The table below lists the mean nearest-neighbour distance, maximum zone-centre phonon frequency without LO shift and minimum optical phonon frequency of 11 crystals that contain tungsten. All values were calculated with PBE in SIESTA.

```
crystal	mean nearest-neighbour distance (Å)	max. phonon at Γ, no LO shift (cm⁻¹)	min. optical phonon at Γ (cm⁻¹)
WSi2 (I4/mmm)	2.621	439.2	258.5
NiW (P4/mmm)	2.666	228.7	174.3
NbW2Mo (P2/m)	2.766	256.5	143.0
WO2 (rutile)	1.983	707.7	134.7
TaWC2 (P-3m1)	2.235	658.8	126.5
Pt2W (Immm)	2.749	181.2	102.8
NbWCO (P3m1)	2.042	750.7	86.5
WN (wurtzite)	2.008	712.4	82.2
VWCO (P3m1)	1.948	804.0	80.7
WN (P6_3/mmc)	2.182	586.0	76.2
Hf2WSiO8 (I-4m2)	1.836	901.3	-77.5
```

The mean nearest-neighbour distance ranges from 1.836 Å for Hf2WSiO8 to 2.766 Å for NbW2Mo. The maximum zone-centre phonon frequency without LO shift and the mean nearest-neighbour distance tend to move in opposite directions. NbWCO and WO2 run against this tendency. NbWCO has the higher maximum zone-centre phonon frequency without LO shift (750.7 cm⁻¹ against 707.7 cm⁻¹), yet its mean nearest-neighbour distance is larger (2.042 Å against 1.983 Å). A negative value in this table denotes an imaginary phonon frequency. An imaginary frequency indicates that the structure is not stable in this form. Such calculations do not establish that the crystals can be made. Some of them have been described only on paper.